Elastic constant C13 and Debye temperature calculated for crystals that contain niobium

Using Quantum ESPRESSO 7.5, the elastic constant C13 and Debye temperature were calculated at the PBEsol level for 18 crystals that contain niobium, and the values are summarised in the following table. The mean atomic mass given in the table is derived from the composition alone and is not a result of the calculations.

| crystal | structure | C13 (GPa) | elastic Debye temperature (K) | mean atomic mass (u) |
|---|---|---|---|---|
| Cs3NbO8 | I-42m | 15.66 | 201.15 | 51.6 |
| TaNbNi2 | P4/mmm | 177.41 | 299.37 | 97.8 |
| HfNbC | R3m | 112.68 | 303.79 | 94.5 |
| NaNbSe2 | P6_3/mmc | 35.97 | 333.45 | 68.5 |
| Nb2Mo | I4/mmm | 144.34 | 344.72 | 93.9 |
| NbW2 | I4/mmm | 180.00 | 368.07 | 153.5 |
| NbW3 | P4/mmm | 189.40 | 369.01 | 161.1 |
| NbRh | P4/mmm | 183.15 | 392.19 | 97.9 |
| NaNbS2 | P6_3/mmc | 39.44 | 446.46 | 45.0 |
| NbCo2Rh | P4/mmm | 190.85 | 543.27 | 78.4 |
| Nb2AsC | P6_3/mmc | 176.02 | 555.56 | 68.2 |
| HfNbC2 | P-3m1 | 113.23 | 563.53 | 73.9 |
| LiNbO3 | R3c | 69.86 | 565.84 | 29.6 |
| Hf2NbC2N | I4mm | 113.82 | 599.80 | 81.3 |
| NaNbO2 | P6_3/mmc | 34.87 | 607.40 | 37.0 |
| HfNbCN | P4/mmm | 124.22 | 616.01 | 74.4 |
| Na2TaNbO6 | P4/mmm | 73.66 | 642.19 | 41.6 |
| ZrNbCN | P4/mmm | 115.70 | 724.14 | 52.5 |

Values of the elastic constant C13 range from 15.66 GPa for Cs3NbO8 to 190.85 GPa for NbCo2Rh. Broadly speaking, the elastic constant C13 follows the mean atomic mass: where one is higher, the other is usually higher. The comparison of HfNbC with Nb2AsC runs counter to this trend. Although HfNbC has the higher mean atomic mass of the two (94.5 u against 68.2 u), its elastic constant C13 is lower (112.68 GPa against 176.02 GPa). The mean atomic mass of Cs3NbO8 (51.6 u) is close to that of ZrNbCN (52.5 u), whereas their elastic constants C13 differ appreciably (15.66 GPa and 115.70 GPa). The elastic constant C13 does not follow a single direction in the series NaNbO2 34.87 GPa, NaNbS2 39.44 GPa, NaNbSe2 35.97 GPa, although all other elements are kept the same.